Here are the electron affinity and band gap I calculated for 15 single layers, using optB88-vdW as implemented in SIESTA.

| crystal | electron affinity (eV) | band gap (eV) |
|---|---|---|
| ZrMoS4 | 6.246 | 0.00 |
| FeCl3 | 7.001 | 0.34 |
| Zr2HfSe6 | 5.319 | 0.65 |
| ZrSnN2Cl2 | 6.169 | 1.16 |
| ZrHfP2ICl | 4.647 | 1.16 |
| GaTe | 3.972 | 1.46 |
| NbS2Cl2 | 4.177 | 1.52 |
| CaHgH4O4 | 2.537 | 2.15 |
| SbBr3 | 4.348 | 2.51 |
| PbBr2 | 4.342 | 2.90 |
| CaCdH4O4 | 1.810 | 3.09 |
| CaZnH4O4 | 1.382 | 3.35 |
| CaMgH4O4 | 1.022 | 3.96 |
| BN | 1.483 | 4.62 |
| CaCl2 | 2.606 | 5.74 |

The electron affinity ranges from 1.022 eV for CaMgH4O4 up to 7.001 eV for FeCl3. The electron affinity and the band gap broadly run against each other here, so that a larger electron affinity usually comes with a smaller band gap.

Not every pair fits, though. SbBr3 has an electron affinity of 4.348 eV and GaTe one of 3.972 eV, so SbBr3 is the one with the larger electron affinity, and still its band gap of 2.51 eV is larger than the 1.46 eV of GaTe. A further case is CaCl2 set against CaZnH4O4. Even though the electron affinity of CaCl2 (2.606 eV) is larger than that of CaZnH4O4 (1.382 eV), its band gap is larger, at 5.74 eV compared with 3.35 eV for CaZnH4O4. Among the crystals that contain calcium, of which there are 5, the mean electron affinity comes to 1.871 eV. The other crystals have a mean of 4.770 eV.